The table lists the maximum shift of a host atom, defect formation energy and density of states near the Fermi level of 10 point defects in crystals that contain palladium. All values were calculated with PBE in the unnamed plane-wave code.

```json
[
  {"crystal": "Au3Pd", "crystal structure": "Cu3Au type", "defect": "Pd vacancy, cell of 31 atoms", "max. shift of a host atom (Å)": 0.0, "defect formation energy (eV)": 0.75, "DOS within 0.4 eV of the Fermi level (states/eV per atom)": 0.378},
  {"crystal": "NiPdSi2", "crystal structure": "Pmc2_1", "defect": "Pd-on-Ni antisite, cell of 32 atoms", "max. shift of a host atom (Å)": 0.1, "defect formation energy (eV)": 0.10, "DOS within 0.4 eV of the Fermi level (states/eV per atom)": 0.285},
  {"crystal": "Ni3Pd2Pt3Si4", "crystal structure": "Pm", "defect": "Pt-on-Ni antisite (4-fold site), cell of 24 atoms", "max. shift of a host atom (Å)": 0.1, "defect formation energy (eV)": -0.08, "DOS within 0.4 eV of the Fermi level (states/eV per atom)": 0.209},
  {"crystal": "GdPdRuSi2", "crystal structure": "I-4m2", "defect": "Pd-on-Si antisite, cell of 25 atoms", "max. shift of a host atom (Å)": 0.2, "defect formation energy (eV)": 1.27, "DOS within 0.4 eV of the Fermi level (states/eV per atom)": 0.557},
  {"crystal": "PdPtGe2", "crystal structure": "Pmn2_1", "defect": "Pd vacancy, cell of 31 atoms", "max. shift of a host atom (Å)": 0.2, "defect formation energy (eV)": 1.26, "DOS within 0.4 eV of the Fermi level (states/eV per atom)": 0.316},
  {"crystal": "Ba2PdO3", "crystal structure": "Immm", "defect": "O interstitial, cell of 31 atoms", "max. shift of a host atom (Å)": 0.2, "defect formation energy (eV)": -0.10, "DOS within 0.4 eV of the Fermi level (states/eV per atom)": 0.231},
  {"crystal": "PdPtSiGe", "crystal structure": "Pmc2_1", "defect": "Pt vacancy, cell of 31 atoms", "max. shift of a host atom (Å)": 0.3, "defect formation energy (eV)": 1.39, "DOS within 0.4 eV of the Fermi level (states/eV per atom)": 0.278},
  {"crystal": "TiPdGe", "crystal structure": "P-62m", "defect": "Ti vacancy, cell of 26 atoms", "max. shift of a host atom (Å)": 0.5, "defect formation energy (eV)": 2.21, "DOS within 0.4 eV of the Fermi level (states/eV per atom)": 0.668},
  {"crystal": "BaSrPd4As4", "crystal structure": "C2/m", "defect": "As vacancy (site 2 of 2), cell of 29 atoms", "max. shift of a host atom (Å)": 0.6, "defect formation energy (eV)": 1.44, "DOS within 0.4 eV of the Fermi level (states/eV per atom)": 0.475},
  {"crystal": "Ni2Pd2Si3Ge", "crystal structure": "Pm", "defect": "Ge interstitial, cell of 33 atoms", "max. shift of a host atom (Å)": 2.3, "defect formation energy (eV)": 2.72, "DOS within 0.4 eV of the Fermi level (states/eV per atom)": 0.339}
]
```

The defect formation energy mostly follows the maximum shift of a host atom. A larger maximum shift of a host atom usually comes with a higher defect formation energy. Compare the O interstitial in Ba2PdO3 with the Pd vacancy in Au3Pd. With 0.2 Å against 0.0 Å, the O interstitial in Ba2PdO3 has the larger maximum shift of a host atom. Its defect formation energy, however, is lower, at −0.10 eV against 0.75 eV.

At one end of the maximum shift of a host atom column stands the Ge interstitial in Ni2Pd2Si3Ge with 2.3 Å. At the other end stands the Pd vacancy in Au3Pd with 0.0 Å. The mean maximum shift of a host atom is 0.8 Å for the 4 crystals that contain germanium and 0.2 Å for all others. Each defect is neutral, and its energy assumes that atoms are exchanged with the pure elements.